Below are the elastic constant C33, mean nearest-neighbour distance and bulk modulus of 15 crystals of four elements, obtained from PET-OMat-S calculations in UPET. The calculations leave open whether each of these crystals can be made, and several exist only as theoretical structures.

```
crystal,structure,C33 (GPa),mean nearest-neighbour distance (Å),bulk modulus (GPa)
TaNbWC3,I4mm,566,2.197,309.2
Nb3V2CN4,R-3m,387,2.155,274.9
TiWSiC3,P3m1,382,1.963,191.0
WMo3Si4Ge4,I4mm,377,2.641,177.4
MnFeNi3Pd3,P-4m2,221,2.584,161.0
ScNbMnCo,P4mm,248,2.644,143.4
CoRuSi2Ge2,R-3m,199,2.384,142.3
MnAl2ReSi2,P-4m2,297,2.483,140.5
LaVSO2,P4/mmm,243,2.259,124.5
SrZnCuGe2,I-4m2,115,2.702,61.2
Al2Ga2InAs5,R3m,122,2.501,59.4
Zn3Cd2Te2S3,R3m,96,2.518,47.8
ZnHg3Se3S,R3m,79,2.521,45.5
Cs2GePbCl6,P4/mmm,50,2.941,23.3
Cs4NbBiBr12,R-3m,7,2.937,4.5
```

Ordered by elastic constant C33, the crystals fall roughly into the same order of bulk modulus. Compared with MnFeNi3Pd3, MnAl2ReSi2 has a higher elastic constant C33 (297 GPa against 221 GPa) but a lower bulk modulus (140.5 GPa against 161.0 GPa), contrary to the trend. Splitting the table into the 3 crystals that contain carbon and the rest gives a mean bulk modulus of 258.4 GPa for the first group and 94.2 GPa for the second. The bulk modulus ranges from 4.5 GPa for Cs4NbBiBr12 to 309.2 GPa for TaNbWC3.